For 10 crystals that contain titanium, the table gives the volume per atom, Debye temperature and elastic constant C11. These are calculated values, obtained with PBE in Quantum ESPRESSO.

```
crystal           structure  volume per atom (Å³)  elastic Debye temperature (K)  C11 (GPa)
Ti3NbN4               Pm-3m                 9.926                          855.0        647
Hf3TiO8               P-43m                10.963                          367.4        373
ZrTiN2               P4/mmm                11.009                          757.5        463
TiO                   Pm-3m                11.325                          488.0        282
TiGeO3     cubic perovskite                11.661                          608.9        307
PbTiO3     cubic perovskite                12.454                          480.1        280
Ti2BrN                P-6m2                13.784                          535.3        274
Ba2TiPbO6             Fm-3m                14.569                          448.6        235
Ba2TiPbO6              P4mm                14.948                          409.3        231
Rb2TiF6               P-3m1                17.346                          204.9         43
```

The highest Debye temperature in the table belongs to Ti3NbN4, at 855.0 K. At the other end, Rb2TiF6 has the lowest Debye temperature, at 204.9 K. Crystals with a higher Debye temperature tend to have a higher elastic constant C11 as well, though the trend has exceptions.

Ti2BrN runs against this trend. Its Debye temperature is higher than that of Hf3TiO8 (535.3 K against 367.4 K), yet its elastic constant C11 is lower (274 GPa against 373 GPa). Averaged over the 3 crystals that contain nitrogen, the Debye temperature is 715.9 K, compared with 429.6 K for the rest.